# Crystals of space group C2: computed mean nearest-neighbour distance and formation energy

Using VASP 6.6.1 with r2SCAN, the mean nearest-neighbour distance and formation energy were calculated for 15 crystals of space group C2, and the table below gives the values.

```
crystal	mean nearest-neighbour distance (Å)	formation energy (eV/atom)
K2TaNbO6	2.10	-2.777
Si3C2O10	1.48	-2.162
NaLi4ReO6	1.97	-2.089
GaInCu2W4O16	1.89	-2.017
Nb4As3P	2.59	-0.868
Nb4AsN3	2.28	-0.823
TiTaSi2Ge2	2.58	-0.364
Cu5Au3O4	1.90	-0.325
Zn2Si2As3P	2.33	-0.308
TaNb5Al4Mo6	2.60	-0.259
NiSi	2.35	-0.233
GeSeS	2.46	-0.183
CdHgAs2P2	2.42	-0.042
Mg10AlTl	3.08	0.003
Cd2Sn2Bi3Sb	2.86	0.013
```

At one end of the range lies Cd2Sn2Bi3Sb, with a formation energy of 0.013 eV/atom. At the other lies K2TaNbO6, with -2.777 eV/atom. A tendency can be seen for the mean nearest-neighbour distance to be larger in crystals whose formation energy is higher.

For Zn2Si2As3P and Nb4As3P the tendency does not hold. With -0.308 eV/atom, the formation energy of Zn2Si2As3P is higher than the -0.868 eV/atom of Nb4As3P, yet its mean nearest-neighbour distance, 2.33 Å, is smaller than 2.59 Å. Another counterexample is provided by GaInCu2W4O16 and K2TaNbO6. With -2.017 eV/atom, GaInCu2W4O16 has a higher formation energy than K2TaNbO6, which has -2.777 eV/atom, but the mean nearest-neighbour distance of GaInCu2W4O16, 1.89 Å, is smaller than that of K2TaNbO6, 2.10 Å. Taken on their own, the 5 crystals that contain oxygen give a mean formation energy of -1.874 eV/atom, against -0.306 eV/atom for the rest.